Screening of crystals of space group P-6m2 by elastic constant C12, elastic constant C13 and Young's modulus

The table below lists the elastic constant C12, elastic constant C13 and Young's modulus of 12 crystals of space group P-6m2, all calculated with SevenNet-l3i5 in SevenNet.

```
crystal	C12 (GPa)	C13 (GPa)	Young's modulus (GPa)
Mg14AgSb	33.9	35	25.71
Y4Sb2S3	56.9	38	44.53
Sr2NiCuP2	49.9	44	89.18
Ca3TiAs2C	67.9	45	38.58
Al3Co2Cu3	131.0	62	117.69
HfIn2CdO6	186.2	76	49.22
MgAu4Ge	104.0	86	15.14
ScZr4AlN2	110.2	104	129.99
Fe5Pd	143.3	110	138.17
Cu7Au	147.6	120	89.76
Co5Pd	181.2	136	188.79
CrNi3	236.7	160	198.66
```

Sorting the table by elastic constant C13 shows that the Young's modulus mostly increases along with it, in the sense that a higher elastic constant C13 tends to go with a higher Young's modulus. Compare MgAu4Ge with Sr2NiCuP2: the elastic constant C13 is higher for MgAu4Ge (86 GPa against 44 GPa), while the Young's modulus is lower (15.14 GPa against 89.18 GPa). The Young's modulus spans from 15.14 GPa for MgAu4Ge up to 198.66 GPa for CrNi3.